We calculated density of states near the Fermi level and distance to the site's neighbours for 11 point defects in crystals that contain gallium with r2SCAN, using GPAW. The table gives the results.

```
crystal     crystal structure                      defect  DOS within 0.4 eV of the Fermi level (states/eV per atom)  mean distance to neighbours (Å)
Nb3Ga                   Pm-3n                      25% Cd                                                       1.16                             2.98
Zr2Ga                  I4/mcm                      25% Ge                                                       0.81                             2.83
GaMo2C               P6_3/mmc                       25% W                                                       0.54                             2.11
BaMg14Ga                 Amm2                    7.14% Sn                                                       0.44                             3.25
LiGa3              Cu3Au type  Zr-doped, cell of 32 atoms                                                       0.33                             2.90
MgGaAu                  P-62m                    16.7% In                                                       0.33                             2.87
Li2GaRh                 F-43m  Ir-doped, cell of 32 atoms                                                       0.31                             2.58
Ga4In2Au3               P-3m1                      25% Zn                                                       0.31                             2.88
NbGa3                  I4/mmm                      20% Mo                                                       0.21                             2.80
TaNbGa6                P4/mmm  Zn-doped, cell of 32 atoms                                                       0.17                             2.80
Ga2InBi2Sb               P3m1  Pb-doped, cell of 24 atoms                                                       0.14                             3.00
```

The density of states near the Fermi level is highest for Nb3Ga with 25% Cd, at 1.16 states/eV per atom, and lowest for Pb-doped Ga2InBi2Sb, at 0.14 states/eV per atom. In this set, the density of states near the Fermi level does not follow the distance to the site's neighbours in any clear way. The distance to the site's neighbours of Zr2Ga with 25% Ge (2.83 Å) is close to that of Zn-doped TaNbGa6 (2.80 Å), yet their density of states near the Fermi level differs clearly, 0.81 states/eV per atom against 0.17 states/eV per atom.